This table gives calculated values of volume per atom and density for 17 crystals that contain gallium. The calculations were done with PBEsol in VASP. The mean atomic mass is included for comparison. It follows from the formula rather than from the calculations.

| crystal | structure | mean atomic mass (u) | volume per atom (Å³) | density (g/cm³) |
|---|---|---|---|---|
| GaIn5Sb3As3 | Pm | 102.8 | 30.4 | 5.6 |
| Ga2In2SbAs3 | Cm | 89.5 | 26.8 | 5.5 |
| Sc5ZrGaTe2 | Amm2 | 71.2 | 21.7 | 5.5 |
| GaIn2As2P | Immm | 80.0 | 20.6 | 6.4 |
| Ga5AsP4 | R3m | 54.7 | 20.6 | 4.4 |
| CsGaO2 | Fd-3m | 58.7 | 18.5 | 5.3 |
| Ga4Ag3 | Amm2 | 86.1 | 17.2 | 8.3 |
| Ga2Re | P6_3/mmc | 108.6 | 15.8 | 11.4 |
| Al7GaP4N4 | Pm | 27.4 | 14.9 | 3.0 |
| Al2GaPN2 | Cm | 30.4 | 13.4 | 3.8 |
| Ti2GaC | P6_3/mmc | 44.4 | 13.3 | 5.5 |
| YAl2Ga4InN8 | Cm | 40.5 | 12.3 | 5.5 |
| Sc2GaCu3O6 | C2/m | 37.2 | 12.1 | 5.1 |
| MgZn2GaInO6 | Pm | 39.6 | 11.9 | 5.5 |
| Al3Ga3InN7 | Cm | 35.9 | 11.5 | 5.2 |
| GaAl3N4 | Cc | 25.8 | 10.7 | 4.0 |
| Al5GaN6 | P31m | 24.1 | 10.6 | 3.8 |

The highest density in this table is that of Ga2Re, 11.4 g/cm³, while the lowest is that of Al7GaP4N4, 3.0 g/cm³. Broadly speaking, where the mean atomic mass is higher, the density is higher as well. Compare Ga5AsP4 with MgZn2GaInO6. Although Ga5AsP4 has the higher mean atomic mass of the two (54.7 u and 39.6 u), its density of 4.4 g/cm³ is lower than the 5.5 g/cm³ of MgZn2GaInO6. You might expect the heavier atoms of Ga5AsP4 to make it denser than MgZn2GaInO6. It is less dense, however, because its volume per atom is larger (20.6 Å³ against 11.9 Å³). Density is mean atomic mass over volume per atom, so the larger volume wins. If we pick out the 6 crystals that contain aluminium, their average density is 4.2 g/cm³. For the others, it is 6.2 g/cm³.